Elastic constant C11 and estimated Vickers hardness of crystals of space group I-4m2: calculated values

The elastic constant C11 and estimated Vickers hardness of 12 crystals of space group I-4m2 have been calculated with PBEsol, using VASP 6.6.1. The results are collected in the following table.

```json
[
  {"crystal": "Al2InN3", "C11 (GPa)": 330.0, "estimated Vickers hardness (GPa)": 13.3},
  {"crystal": "AlGa2PN2", "C11 (GPa)": 277.9, "estimated Vickers hardness (GPa)": 11.7},
  {"crystal": "Ga3AsN2", "C11 (GPa)": 200.8, "estimated Vickers hardness (GPa)": 8.5},
  {"crystal": "Si5C", "C11 (GPa)": 197.3, "estimated Vickers hardness (GPa)": 10.5},
  {"crystal": "Si5Ge", "C11 (GPa)": 177.9, "estimated Vickers hardness (GPa)": 9.1},
  {"crystal": "Al2InP3", "C11 (GPa)": 143.2, "estimated Vickers hardness (GPa)": 6.1},
  {"crystal": "Al4GaAs3P2", "C11 (GPa)": 143.1, "estimated Vickers hardness (GPa)": 6.5},
  {"crystal": "Al2BSbAs2", "C11 (GPa)": 134.4, "estimated Vickers hardness (GPa)": 6.0},
  {"crystal": "Al5SbAs4", "C11 (GPa)": 124.5, "estimated Vickers hardness (GPa)": 5.5},
  {"crystal": "Al2InAs3", "C11 (GPa)": 120.2, "estimated Vickers hardness (GPa)": 5.2},
  {"crystal": "AlGa4Sb5", "C11 (GPa)": 98.4, "estimated Vickers hardness (GPa)": 4.6},
  {"crystal": "In5SbAs4", "C11 (GPa)": 90.6, "estimated Vickers hardness (GPa)": 3.7}
]
```

Where the estimated Vickers hardness is higher, the elastic constant C11 is mostly higher too. One exception is given by Si5C, whose estimated Vickers hardness (10.5 GPa) is higher than that of Ga3AsN2 (8.5 GPa) while its elastic constant C11 (197.3 GPa) is lower than that of Ga3AsN2 (200.8 GPa). For Al2InN3 an elastic constant C11 of 330.0 GPa was obtained, the highest in the set, and for In5SbAs4 one of 90.6 GPa, the lowest.